For 8 films with (10-11) faces, the surface energy, work function and density of states near the Fermi level were calculated with r2SCAN in GPAW 26.7.0. The results follow.

| crystal | crystal structure | film | surface energy (J/m²) | work function (eV) | DOS within 0.2 eV of the Fermi level (states/eV per atom) |
|---|---|---|---|---|---|
| Ba2N(10-11) | R-3m | 10.1 Å | 0.291 | 2.012 | 0.46 |
| MoB2(10-11) | P6/mmm | 8.2 Å | 1.063 | 4.929 | 0.46 |
| In(10-11) | R-3m | 8.6 Å | 0.326 | 3.965 | 0.43 |
| BaSi2(10-11) | CdI2 type | 11.6 Å | 0.494 | 2.974 | 0.40 |
| Ca2N(10-11) | R-3m | 9.1 Å | 0.722 | 2.394 | 0.35 |
| AlB2(10-11) | P6/mmm | 6.1 Å | 1.704 | 4.553 | 0.27 |
| ZrB2(10-11) | P6/mmm | 10.8 Å | 2.954 | 4.095 | 0.26 |
| Al(10-11) | R-3m | 5.8 Å | 0.753 | 4.271 | 0.17 |

No crystal in the table exceeds the surface energy of ZrB2(10-11), which is 2.954 J/m². None falls below that of Ba2N(10-11), which is 0.291 J/m². A higher surface energy generally goes with a larger work function. The trend does not hold for Ca2N(10-11) against In(10-11). Although Ca2N(10-11) has a higher surface energy, 0.722 J/m² compared with 0.326 J/m², its work function of 2.394 eV is smaller than the 3.965 eV of In(10-11). A further exception is ZrB2(10-11), which has a higher surface energy than MoB2(10-11) (2.954 J/m² against 1.063 J/m²), yet its work function is smaller: 4.095 eV against 4.929 eV. Crystals that contain boron, 3 in number, show a mean surface energy of 1.907 J/m², while the others show 0.517 J/m².